The following table contains calculated effective hole mass and formation energy for 10 crystals of space group P-3m1. All calculations used PBEsol and were run in Quantum ESPRESSO.

```
crystal     hole mass (mₑ)  formation energy (eV/atom)
Be2CdN2              0.636                     -0.5115
Sc2InN3              0.394                     -1.3282
ScAl3O6              0.814                     -3.1540
CaBe2N2              0.552                     -1.1584
SrAg2Te2             0.185                     -0.6952
Rb4TiPtH12           0.876                     -0.2125
Cs4CuIrC4            0.602                      0.2046
Li2SnO2              0.927                     -1.4422
Cs2RbI3              0.857                     -1.6816
RbAgI2               0.834                     -0.9226
```

Within this set, the effective hole mass shows no systematic dependence on the formation energy.